## Calculated minimum direct gaps for crystals of space group F-43m

GPAW calculations with PBE gave the minimum direct gaps of the 7 crystals of space group F-43m set out in the table. The crystal structures had been relaxed beforehand with PBEsol. Mean atomic masses are worked out from the formulae alone and are not part of the computed results.

| crystal | mean atomic mass (u) | minimum direct gap (eV) |
|---|---|---|
| MgZnAl4O8 | 23.26 | 4.5 |
| TiSiO4 | 23.32 | 4.2 |
| ZnSO4 | 26.91 | 4.5 |
| CaTaVO6 | 40.88 | 0.7 |
| CsRbInAgF6 | 55.51 | 1.9 |
| CaTaBiO6 | 58.44 | 1.2 |
| Al2SbAs | 62.66 | 0.5 |

Where the minimum direct gap is larger, the mean atomic mass is mostly lower, though not in every case. ZnSO4 goes against this: its minimum direct gap is larger than that of TiSiO4 (4.5 eV against 4.2 eV), yet its mean atomic mass is higher (26.91 u against 23.32 u).